### Computed band gap and maximum atomic spin moment of crystals of space group Cmmm

For 6 crystals of space group Cmmm, the table gives the band gap and maximum atomic spin moment, as calculated with PBE+U in GPAW. Structures: relaxed with PBEsol before these calculations. Mean atomic mass: taken from the formula, not from the calculations.

```
crystal  mean atomic mass (u)  band gap (eV)  max. spin moment of an atom (μB)
NbRuO4                  43.00            0.0                               0.1
VSnO4                   38.94            1.9                               1.0
VGaSe4                  72.76            0.0                               1.7
NbVO4                   34.64            0.0                               1.7
Li2MnF6                 20.31            0.6                               2.9
Li2MnF4                 20.69            3.8                               4.6
```

The mean atomic mass tends to be lower where the maximum atomic spin moment is larger. Counterexample: VGaSe4 and VSnO4. Maximum atomic spin moment: 1.7 μB and 1.0 μB. Mean atomic mass: 72.76 u and 38.94 u. So VGaSe4 has the larger maximum atomic spin moment and yet the higher mean atomic mass. Li2MnF4 has the largest maximum atomic spin moment in the table, 4.6 μB, and NbRuO4 the smallest, 0.1 μB.